**Results for point defects in crystals that contain germanium: substitution energy, maximum gap near the Fermi level, change in volume per atom and distance to the site's neighbours**

For 10 point defects in crystals that contain germanium, the substitution energy, maximum gap near the Fermi level, change in volume per atom and distance to the site's neighbours were calculated with r2SCAN+rVV10 using the unnamed code. The results are collected in the following table.

```
crystal     crystal structure                      defect  substitution energy (eV)  max. gap near the Fermi level (eV)  change in volume (%)  mean distance to neighbours (Å)
GeSb4Te7                P-3m1  Cd-doped, cell of 48 atoms                      −0.5                               0.451                  −1.5                            3.048
CuIrGeS4                 Imma  Al-doped, cell of 28 atoms                      −1.5                               0.791                  −0.1                            2.391
Ge7SnSe8                   Cm  Bi-doped, cell of 32 atoms                       1.9                               0.726                   0.8                            2.780
GeSe                     Pnma  Cu-doped, cell of 32 atoms                       0.7                               1.009                  −0.2                            2.318
Ge2As2Te5               P-3m1  Sn-doped, cell of 36 atoms                      −0.3                               0.285                   1.2                            3.039
GeAs2Te4                 R-3m   I-doped, cell of 28 atoms                       0.1                               0.386                   2.0                            3.115
MgGeAs2                 I-42d  Ta-doped, cell of 32 atoms                       0.8                               0.618                   0.9                            2.475
Ge                   P6_3/mmc  Fe-doped, cell of 48 atoms                       2.3                               0.499                  −0.7                            2.292
Ge3SnSe3S                  Pm  Ga-doped, cell of 32 atoms                       0.1                               0.370                   0.1                            2.463
MgZnGeSnO6                 R3  Al-doped, cell of 40 atoms                      −1.5                               2.932                  −0.3                            1.869
```

In general, the maximum gap near the Fermi level is smaller where the distance to the site's neighbours is larger, with some exceptions. Not every pair follows the trend, however. Cd-doped GeSb4Te7 has a larger distance to the site's neighbours than Ga-doped Ge3SnSe3S, with 3.048 Å compared with 2.463 Å, but its maximum gap near the Fermi level of 0.451 eV is larger than the 0.370 eV of Ga-doped Ge3SnSe3S. The largest distance to the site's neighbours in the table belongs to I-doped GeAs2Te4 (3.115 Å), the smallest to Al-doped MgZnGeSnO6 (1.869 Å).

The defects are neutral, and each energy is referenced to the pure elements as the source or sink of the exchanged atoms.